Below are the outward shift of the neighbours and maximum shift of a host atom of 13 point defects in crystals that contain indium. All values come from calculations with PET-OMat-S+D3(BJ) in UPET.

```
crystal	crystal structure	defect	mean outward shift of neighbours (Å)	max. shift of a host atom (Å)
GaInAg2O4	P2/m	Ga vacancy, cell of 31 atoms	0.297	0.4
Al2InAsP2	P3m1	In-on-As antisite, cell of 54 atoms	0.160	0.2
AlGaInAs3	Cm	Al-on-Ga antisite (site 2 of 2), cell of 24 atoms	-0.010	0.0
YGa9In2N12	P1	Ga vacancy (site 4 of 9), cell of 23 atoms	0.115	0.3
Sc2AlInN4	R-3m	Al vacancy, cell of 31 atoms	0.118	0.1
TaInO4	P2/c	Ta vacancy, cell of 23 atoms	0.181	0.4
YGa2InO6	R3	In-on-Y antisite, cell of 40 atoms	-0.046	0.1
InSb	zinc blende	In vacancy, cell of 31 atoms	-0.518	0.5
AlGaIn2N4	Pc	In vacancy (site 2 of 2), cell of 31 atoms	0.398	0.8
Al3GaIn2N6	Cm	N vacancy (site 1 of 6), cell of 35 atoms	0.003	0.3
InTe	P6_3/mmc	In vacancy, cell of 31 atoms	-0.758	1.3
GaInSeS	P3m1	Ga vacancy (next to 1 Ga and 3 S), cell of 31 atoms	0.026	0.7
GaInS3	R32	Ga-on-In antisite, cell of 30 atoms	-0.104	0.1
```

The outward shift of the neighbours ranges from −0.758 Å for the In vacancy in InTe to 0.398 Å for the In vacancy in AlGaIn2N4. Between the maximum shift of a host atom and the outward shift of the neighbours, no clear relation can be seen in these results.